### Calculated formation energy, volume per atom, band gap and effective hole mass of crystals that contain magnesium

This table holds calculated formation energy, volume per atom, band gap and effective hole mass for 7 crystals that contain magnesium. The method is AM05, the program VASP.

| crystal | structure | formation energy (eV/atom) | volume per atom (Å³) | band gap (eV) | hole mass (mₑ) |
|---|---|---|---|---|---|
| Na2Mg2CS | P4mm | -0.1539 | 18.1 | 0.67 | 0.956 |
| MgZnSe2 | Fd-3m | -0.7805 | 19.4 | 0.35 | 0.530 |
| MgS | rock salt | -1.3840 | 17.4 | 2.78 | 0.489 |
| Mg6TeSeS4 | P3m1 | -1.1870 | 24.9 | 1.27 | 0.459 |
| MgPbS2 | R-3m | -0.8773 | 21.6 | 0.80 | 0.330 |
| Mg2Ag2CS | P4mm | 0.1810 | 17.6 | 0.42 | 0.317 |
| SrMgSe2 | P4/mmm | -1.4742 | 26.0 | 0.91 | 0.306 |

In most cases, the crystals with the larger band gap have the lower formation energy. Compare Na2Mg2CS with MgZnSe2: band gap 0.67 eV against 0.35 eV, formation energy -0.1539 eV/atom against -0.7805 eV/atom. The band gap of Na2Mg2CS is larger, and still its formation energy is higher. Of all entries, MgS has the largest band gap (2.78 eV) and MgZnSe2 the smallest (0.35 eV).